Computed band gaps for crystals of space group P2/m

This table gives calculated band gaps for 16 crystals of space group P2/m. The calculations used HSE06 and were run in VASP. Relaxation of the structures was done separately, with PBEsol. The mean atomic mass is set by the formula alone, not by the calculations.

| crystal | band gap (eV) | mean atomic mass (u) |
|---|---|---|
| Si3GeO8 | 5.78 | 24 |
| Mg4ZrSnO8 | 5.22 | 31 |
| Al5InN6 | 4.77 | 28 |
| HfTi3O8 | 3.51 | 38 |
| Hf2SiGeO8 | 3.50 | 49 |
| TiGe3O8 | 3.10 | 33 |
| AlInCu2O4 | 2.53 | 42 |
| NbVO5 | 2.20 | 32 |
| Y2AlGaN4 | 2.18 | 41 |
| BaCaMg4P4 | 1.91 | 40 |
| Y2ScInN4 | 1.84 | 49 |
| BaCaMg4As4 | 1.75 | 57 |
| Y4Sc3InN8 | 1.40 | 45 |
| BaCaMg4Sb4 | 1.32 | 76 |
| BaCaMg4Bi4 | 0.97 | 111 |
| TaFeSe2O2 | 0.00 | 71 |

Crystals with a higher mean atomic mass tend to have a smaller band gap. The tendency does not hold for Hf2SiGeO8 and BaCaMg4P4. With 49 u, Hf2SiGeO8 has a higher mean atomic mass than BaCaMg4P4 (40 u), while its band gap, 3.50 eV, is larger than that of BaCaMg4P4 (1.91 eV). Going down the group, the band gap falls at each step: BaCaMg4P4 1.91 eV, BaCaMg4As4 1.75 eV, BaCaMg4Sb4 1.32 eV, BaCaMg4Bi4 0.97 eV. The 3 crystals that contain germanium have a mean band gap of 4.13 eV, the rest one of 2.28 eV.